# Calculated band gap, volume per atom, effective hole mass and effective electron mass of crystals that contain selenium

Listed below are 13 crystals that contain selenium and their band gap, volume per atom, effective hole mass and effective electron mass, each computed in VASP 6.6.1 with PBEsol.

\begin{tabular}{lrrrrr}
\hline
crystal & structure & band gap (eV) & volume per atom (Å³) & hole mass (mₑ) & electron mass (mₑ) \\
\hline
Mg2ScSe3F & P-6m2 & 1.50 & 18.09 & 0.497 & 0.66 \\
LaAlSe3 & P6\_3/mmc & 0.39 & 27.20 & 0.484 & 0.25 \\
Mg2Pb2SeS3 & P3m1 & 1.54 & 28.70 & 1.142 & 0.63 \\
Zn5Te2Se2S & Imm2 & 0.98 & 23.85 & 0.213 & 0.10 \\
Sr3PbSe4 & Pm-3m & 1.28 & 29.57 & 0.149 & 0.16 \\
Zn5TeSe4 & I-4m2 & 0.99 & 23.47 & 0.218 & 0.09 \\
TaTl3Se4 & I-43m & 2.01 & 29.79 & 0.702 & 0.59 \\
Zn2BeSe2S & P3m1 & 1.88 & 19.62 & 0.311 & 0.15 \\
CsRb3Se6 & Cm & 0.68 & 33.15 & 1.478 & 0.51 \\
HfSiSe4 & I4\_1/amd & 0.67 & 24.04 & 0.831 & 0.19 \\
HfTiSe4 & I4\_1/amd & 0.76 & 25.10 & 0.797 & 0.67 \\
BeCd5SeS5 & Cm & 1.17 & 23.27 & 0.373 & 0.14 \\
ZnPb3SeS3 & Pm & 0.72 & 29.42 & 0.616 & 0.78 \\
\hline
\end{tabular}

A broad positive relation between effective hole mass and effective electron mass is observed: a larger effective hole mass mostly goes with a larger effective electron mass. This does not hold for CsRb3Se6 compared with ZnPb3SeS3. With a larger effective hole mass, 1.478 mₑ versus 0.616 mₑ, CsRb3Se6 nonetheless has a smaller effective electron mass, 0.51 mₑ versus 0.78 mₑ. The effective electron masses range from 0.09 mₑ for Zn5TeSe4 to 0.78 mₑ for ZnPb3SeS3.